### Computed mean nearest-neighbour distance and band gap of selected crystals of space group P3m1

Using optB88-vdW as implemented in SIESTA, the mean nearest-neighbour distance and band gap of 9 crystals of space group P3m1 were calculated. The results are shown below.

```
crystal	mean nearest-neighbour distance (Å)	band gap (eV)
In4SbAs3	2.717	0.000
TaMoTe2S2	2.583	0.000
AlGaInAs3	2.532	0.000
AlGaInP3	2.433	0.769
Sc5InSbN5	2.168	0.000
ZrHgCO	2.067	0.293
MgGePN	2.057	1.322
AlGaInN3	1.974	0.791
SiPbN2	1.916	0.739
```

Moving one element down its group gives the series AlGaInN3 0.791 eV, AlGaInP3 0.769 eV, AlGaInAs3 0.000 eV, and along it the band gap drops with each step. Where the mean nearest-neighbour distance is larger, the band gap is mostly smaller. Not every pair follows the pattern. For AlGaInP3 and ZrHgCO, the mean nearest-neighbour distances are 2.433 Å and 2.067 Å, so AlGaInP3 has the larger mean nearest-neighbour distance, yet the band gaps are 0.769 eV and 0.293 eV, and the band gap of AlGaInP3 is the larger one. For the 4 crystals in the table that contain nitrogen, the mean band gap comes to 0.713 eV. The remaining crystals have a mean of 0.212 eV.